# Calculated density, volume per atom and lattice parameter b of crystals of space group P2 that contain oxygen

The following table covers 12 crystals of space group P2 that contain oxygen. The density, volume per atom and lattice parameter b given there were calculated in UPET with PET-OMat-S. The mean atomic mass follows from the formula alone and was not calculated.

| crystal | mean atomic mass (u) | density (g/cm³) | volume per atom (Å³) | b (Å) |
|---|---|---|---|---|
| SiGe3O8 | 31.16 | 5.680 | 9.1 | 5.3326 |
| Hf2TiSiO8 | 46.74 | 6.405 | 12.1 | 5.4234 |
| Ge3SnO8 | 38.72 | 6.281 | 10.2 | 5.5131 |
| ZrHf2GeO8 | 54.07 | 6.684 | 13.4 | 5.5634 |
| ZrHf2TiO8 | 52.01 | 6.326 | 13.7 | 5.6017 |
| ScTa2AlO8 | 46.82 | 6.980 | 11.1 | 5.6489 |
| SiSn3O8 | 42.68 | 6.354 | 11.2 | 5.6585 |
| Sc2TaNbO8 | 40.98 | 5.665 | 12.0 | 5.7603 |
| YScTa2O8 | 51.98 | 6.892 | 12.5 | 5.7679 |
| HfSn3O8 | 55.22 | 7.397 | 12.4 | 5.8125 |
| ZrSn3O8 | 47.95 | 6.377 | 12.5 | 5.8125 |
| ZnCdMo2O8 | 41.47 | 5.621 | 12.3 | 5.9595 |

Crystals with a higher density tend, on the whole, to have a higher mean atomic mass as well. For Hf2TiSiO8 and ZrHf2TiO8 the tendency is reversed. The density is 6.405 g/cm³ for Hf2TiSiO8 and 6.326 g/cm³ for ZrHf2TiO8, while the mean atomic mass is 46.74 u and 52.01 u, so that the mean atomic mass of Hf2TiSiO8 is lower despite its higher density. Density is the mean atomic mass divided by the volume per atom. With the mass in u and the volume in Å³, multiplying by 1.6605 gives the density in g/cm³. The density is 6.281 g/cm³ for Ge3SnO8 and 6.326 g/cm³ for ZrHf2TiO8, practically the same. The mean atomic mass, by contrast, is 38.72 u and 52.01 u respectively.